Computed work function and density of states near the Fermi level for films that contain yttrium

I've put the work function and density of states near the Fermi level of 10 films that contain yttrium into the table below. The figures come from PBEsol calculations run in GPAW.

```
crystal	crystal structure	film	work function (eV)	DOS within 0.2 eV of the Fermi level (states/eV per atom)
Y5Mn5Al3Pb2(100)	–	10 Å, Pb at the surface	3.710	0.943
Y2Nb2NiPd(110)	–	9 Å, Ni at the surface	3.248	0.917
LuYInNi2(010)	Amm2	7.7 Å	3.672	0.785
YIn3(111)	Cu3Au type	5.3 Å	3.589	0.778
Y2Al3As2(001)	C2/m	21.0 Å	3.665	0.343
Cs5K2Y7(10-10)	–	8 Å, K at the surface	2.407	1.669
Y3CuAu(100)	–	8 Å, Cu at the surface	3.347	1.279
YScSb(101)	–	7 Å, Y at the surface	2.935	1.729
Y3AgAu(100)	–	8 Å, Ag at the surface	3.502	1.226
Y2Al3SbAs(001)	–	14 Å, Sb at the surface	4.006	0.322
```

The density of states near the Fermi level ranges from 0.322 states/eV per atom for Y2Al3SbAs(001) up to 1.729 states/eV per atom for YScSb(101). On the whole, crystals with a larger work function have a lower density of states near the Fermi level, though not without exceptions.

Y5Mn5Al3Pb2(100) goes against this: its work function is larger than that of YIn3(111) (3.710 eV against 3.589 eV), yet its density of states near the Fermi level is higher (0.943 states/eV per atom against 0.778 states/eV per atom). Y3AgAu(100) is another exception: its work function is larger than that of Y2Nb2NiPd(110) (3.502 eV against 3.248 eV), yet its density of states near the Fermi level is higher (1.226 states/eV per atom against 0.917 states/eV per atom).